Crystals that contain gallium: effective electron mass and minimum direct gap

This page gathers effective electron mass and minimum direct gap for 17 crystals that contain gallium. None of these numbers are measured. They come from r2SCAN calculations run in VASP.

```
crystal,electron mass (mₑ),minimum direct gap (eV)
BaGa2Te4 (Cccm),0.3,0.98
Ga2HgSe4 (I-4),0.1,1.38
AlGa2N3 (C2/m),0.2,1.48
Al2Ga6AsP7 (P3m1),0.3,1.71
Ga3Fe (P4_2/mnm),0.9,0.89
YSc2Ga2N5 (Imm2),0.4,1.45
Al2GaInO6 (Cm),0.3,3.17
GaPO4 (P3_121),0.5,5.46
AlGaIn3P5 (Imm2),0.1,1.56
MgGa2O4 (Imma),0.3,3.43
Al3Ga2As3P2 (R3m),0.3,1.71
GaInS2 (I222),0.4,0.35
Na2GaInS4 (I-4),0.3,2.86
AlGa2Sb2P (P3m1),0.2,0.53
Ga5As4P (Imm2),0.1,1.18
Ga2O3 (P-3m1),0.3,2.96
Sc3GaN4 (P2_1/m),0.4,0.94
```

We do not see any clear link between effective electron mass and minimum direct gap for these crystals. The 4 crystals that contain oxygen have a mean minimum direct gap of 3.75 eV. For the others the mean is 1.31 eV. GaPO4 comes out on top in minimum direct gap, at 5.46 eV, while GaInS2 sits at the bottom with 0.35 eV.